This table gathers calculated transverse speed of sound, Young's modulus and elastic constant C11 for 7 crystals that contain strontium. The calculations were done in UPET 0.3.1 with PET-OMAD-S+D3(BJ). The mean atomic mass simply follows from each formula and does not come from the calculations.

```
crystal,transverse speed of sound (km/s),mean atomic mass (u),Young's modulus (GPa),C11 (GPa)
SrSnO3 (cubic perovskite),3.860,51,239.5,320
SrS (rock salt),2.984,60,86.2,136
SrSe (rock salt),2.463,83,74.4,126
SrCaPBr (P4/mmm),2.802,60,75.1,84
SrCl2 (fluorite),2.214,53,43.1,79
NaSrIn3P4 (P-43m),1.775,64,35.6,77
SrCaAsBr (P4/mmm),2.434,71,63.2,66
```

Of the crystals in the table, SrSnO3 has the highest Young's modulus, at 239.5 GPa, and NaSrIn3P4 has the lowest Young's modulus, at 35.6 GPa. Ranking the crystals by Young's modulus gives the same list as ranking them by transverse speed of sound, from start to end.